# Results for crystals of space group Cmmm: longitudinal speed of sound and Young's modulus

This table holds the calculated longitudinal speed of sound and Young's modulus of 9 crystals of space group Cmmm. The calculations were done in SevenNet 0.13.0 at the SevenNet-0 level. The mean atomic mass is taken from the formula of each crystal rather than from the calculations.

```
crystal     mean atomic mass (u)  longitudinal speed of sound (km/s)  Young's modulus (GPa)
ScAlIn2N4                   44.7                               6.834                 209.25
ZrGe2SnO8                   40.3                               7.446                 254.12
Te2SO9                      35.9                               7.430                 228.04
Ni3IrSi8                    49.4                               5.249                  34.52
LuNbO4                      55.3                               6.195                 190.84
HfGe2SnO8                   47.5                               6.919                 266.34
TiGe2SnO8                   36.7                               7.568                 260.53
Ni3RuSi8                    41.8                               5.604                  42.81
La3TiAl2O9                  44.2                               6.591                 197.63
```

Crystals with a higher Young's modulus mostly have a higher longitudinal speed of sound as well. HfGe2SnO8 and ZrGe2SnO8 go against this tendency. With a Young's modulus of 266.34 GPa, HfGe2SnO8 is above ZrGe2SnO8 (254.12 GPa), while the longitudinal speed of sound of HfGe2SnO8, 6.919 km/s, is lower than that of ZrGe2SnO8, 7.446 km/s.

Splitting the table helps here: the 6 crystals that contain oxygen have an average longitudinal speed of sound of 7.025 km/s, the other crystals one of 5.896 km/s. The longitudinal speed of sound decreases step by step through the series TiGe2SnO8 7.568 km/s, ZrGe2SnO8 7.446 km/s, HfGe2SnO8 6.919 km/s. The longitudinal speed of sound is highest for TiGe2SnO8 (7.568 km/s) and lowest for Ni3IrSi8 (5.249 km/s).